## Calculated mean nearest-neighbour distance and density for crystals of 5 elements

The table lists the mean nearest-neighbour distance and density of 6 crystals of 5 elements, calculated with PET-OMat-S in UPET 0.3.1. No calculation is needed for the mean atomic mass, which the formula fixes.

```
crystal                 mean atomic mass (u)  mean nearest-neighbour distance (Å)  density (g/cm³)
Al3Ga2InAs2P4 (Cm)                        51                                 2.41              3.7
ScZnAlSnN4 (Pm)                           39                                 2.00              4.9
GaIn2SbAsP (Pm)                           88                                 2.58              5.1
ZnCuAgSnSe4 (I-4)                         84                                 2.50              5.5
HfSiGe3SnN8 (Pm)                          47                                 1.85              5.7
Ta2FeRuPb4O12 (I4/mmm)                    77                                 2.14              9.7
```

Looking across the table, mean nearest-neighbour distance and mean atomic mass mostly move together, a larger mean nearest-neighbour distance usually meaning a higher mean atomic mass. Despite a mean nearest-neighbour distance of 2.41 Å, larger than the 2.14 Å of Ta2FeRuPb4O12, Al3Ga2InAs2P4 has a mean atomic mass of 51 u, which is lower than the 77 u of Ta2FeRuPb4O12.